We calculated the density of states near the Fermi level and net spin moment per atom of 12 films with (110) faces with r2SCAN+rVV10 in VASP, and the table summarizes the results. We took the structures as relaxed with PBEsol and did not relax them again.

```json
[
  {"crystal": "MnFeNi(110)", "crystal structure": "I4mm", "film": "6.9 Å", "DOS within 0.2 eV of the Fermi level (states/eV per atom)": 0.744, "net moment per atom (μB)": 2.4},
  {"crystal": "GdC2(110)", "crystal structure": "I4/mmm", "film": "10.4 Å", "DOS within 0.2 eV of the Fermi level (states/eV per atom)": 0.296, "net moment per atom (μB)": 2.3},
  {"crystal": "MnRh(110)", "crystal structure": "CsCl type", "film": "12.7 Å", "DOS within 0.2 eV of the Fermi level (states/eV per atom)": 0.833, "net moment per atom (μB)": 2.2},
  {"crystal": "MnAlFe2(110)", "crystal structure": "Heusler", "film": "6.0 Å", "DOS within 0.2 eV of the Fermi level (states/eV per atom)": 0.748, "net moment per atom (μB)": 1.9},
  {"crystal": "FeNi(110)", "crystal structure": "P4/mmm", "film": "3.5 Å", "DOS within 0.2 eV of the Fermi level (states/eV per atom)": 0.899, "net moment per atom (μB)": 1.9},
  {"crystal": "MnNi2Sn(110)", "crystal structure": "Heusler", "film": "4.2 Å", "DOS within 0.2 eV of the Fermi level (states/eV per atom)": 0.655, "net moment per atom (μB)": 1.3},
  {"crystal": "MnCdCoSi(110)", "crystal structure": "P4mm", "film": "5.8 Å", "DOS within 0.2 eV of the Fermi level (states/eV per atom)": 0.617, "net moment per atom (μB)": 1.1},
  {"crystal": "Al3Co5Pt2(110)", "crystal structure": "–", "film": "10 Å, Pt at the surface", "DOS within 0.2 eV of the Fermi level (states/eV per atom)": 0.578, "net moment per atom (μB)": 0.6},
  {"crystal": "ZrCo2Sn(110)", "crystal structure": "Heusler", "film": "8.8 Å", "DOS within 0.2 eV of the Fermi level (states/eV per atom)": 0.607, "net moment per atom (μB)": 0.4},
  {"crystal": "AlCoCuW(110)", "crystal structure": "P4mm", "film": "5.9 Å", "DOS within 0.2 eV of the Fermi level (states/eV per atom)": 0.607, "net moment per atom (μB)": 0.3},
  {"crystal": "TiNi2W(110)", "crystal structure": "P4/mmm", "film": "7.5 Å", "DOS within 0.2 eV of the Fermi level (states/eV per atom)": 0.966, "net moment per atom (μB)": 0.2},
  {"crystal": "CoNiSi2(110)", "crystal structure": "Pmm2", "film": "8.6 Å", "DOS within 0.2 eV of the Fermi level (states/eV per atom)": 0.466, "net moment per atom (μB)": 0.1}
]
```

- Looking at the density of states near the Fermi level column, the largest value is 0.966 states/eV per atom for TiNi2W(110) and the smallest is 0.296 states/eV per atom for GdC2(110).
- Knowing the net spin moment per atom of a crystal in this table tells you little about its density of states near the Fermi level.
- The mean density of states near the Fermi level is 0.797 states/eV per atom for the 3 crystals that contain iron and 0.625 states/eV per atom for all others.